Please find below the density and volume per atom of 10 crystals with the cubic Laves structure, which I calculated with PBE in GPAW 26.7.0. The mean atomic mass follows from the formula alone and was not calculated.

```
crystal  density (g/cm³)  volume per atom (Å³)  mean atomic mass (u)
SrPt2               12.9                 20.45                159.26
Hg2Pb               12.2                 27.53                202.79
NbRu2               10.5                 15.57                 98.35
TaBe2                9.5                 11.60                 66.32
HfV2                 9.5                 16.42                 93.46
NbCo2                9.2                 12.69                 70.26
ZrCo2                8.5                 13.67                 69.70
SrRh2                8.3                 19.59                 97.81
NaBi2                7.0                 34.96                146.98
MgCd2                6.1                 22.62                 83.04
```

There is a general tendency for the volume per atom to be larger where the mean atomic mass is higher. This does not hold for NbRu2 and MgCd2. The mean atomic mass of NbRu2 is higher, at 98.35 u against 83.04 u, but its volume per atom is smaller, at 15.57 Å³ against 22.62 Å³.